Lattice parameters a computed for crystals of the CdI2 type

For 8 crystals of the CdI2 type we compute the lattice parameters a with HSEsol, using the unnamed code, and collect the results in the table below. The formula of each crystal fixes its mean atomic mass, so this column is not a computed result.

| crystal | mean atomic mass (u) | a (Å) |
|---|---|---|
| BaSi2 | 64.50 | 4.021 |
| Zr2C | 64.82 | 3.295 |
| Zr2N | 65.48 | 3.269 |
| Hf2C | 123.00 | 3.259 |
| Hf2N | 123.66 | 3.205 |
| Ta2C | 124.64 | 3.088 |
| Ti2C | 35.91 | 3.020 |
| Ti2N | 36.58 | 2.954 |

BaSi2 shows the largest lattice parameter a in the table (4.021 Å), while Ti2N shows the smallest (2.954 Å). The data reveal no systematic link between the mean atomic mass and the lattice parameter a. Replacing one element by the next heavier member of its group does not shift the lattice parameter a consistently: Ti2N 2.954 Å, Zr2N 3.269 Å, Hf2N 3.205 Å.